Formation energy and minimum direct gap of crystals of three elements

Calculations with SCAN in VASP supply the formation energy and minimum direct gap of 13 crystals of three elements, which the following table sets side by side.

| crystal | structure | formation energy (eV/atom) | minimum direct gap (eV) |
|---|---|---|---|
| NaScF4 | R-3m | -3.846 | 6.92 |
| ZrHfO4 | P-4m2 | -3.850 | 4.95 |
| AlH2F | P4/mmm | -1.313 | 4.46 |
| CaHBr | P6_3/mmc | -1.526 | 4.01 |
| SnSiO4 | Cmmm | -2.309 | 2.95 |
| NaLi2Sb | Heusler | -0.651 | 2.30 |
| Nb2MoO8 | Cmm2 | -2.519 | 2.05 |
| PbTiO3 | cubic perovskite | -2.589 | 2.02 |
| CsCdBr3 | cubic perovskite | -1.560 | 1.70 |
| Hf2Si3C5 | P3m1 | -0.218 | 1.69 |
| Ag3AsSe3 | R3c | -0.106 | 1.34 |
| Pb2SbI | P3m1 | -0.284 | 0.54 |
| RhAgO2 | R-3m | -0.669 | 0.47 |

Sort the crystals by minimum direct gap, and their formation energies mostly run the other way. The trend does not hold for AlH2F and PbTiO3. The minimum direct gap of AlH2F (4.46 eV) exceeds that of PbTiO3 (2.02 eV), while the formation energy of AlH2F (-1.313 eV/atom) is higher than the -2.589 eV/atom of PbTiO3.

The 5 crystals that contain oxygen have a mean formation energy of -2.387 eV/atom, while the others average -1.188 eV/atom. The highest formation energy belongs to Ag3AsSe3 (-0.106 eV/atom) and the lowest to ZrHfO4 (-3.850 eV/atom).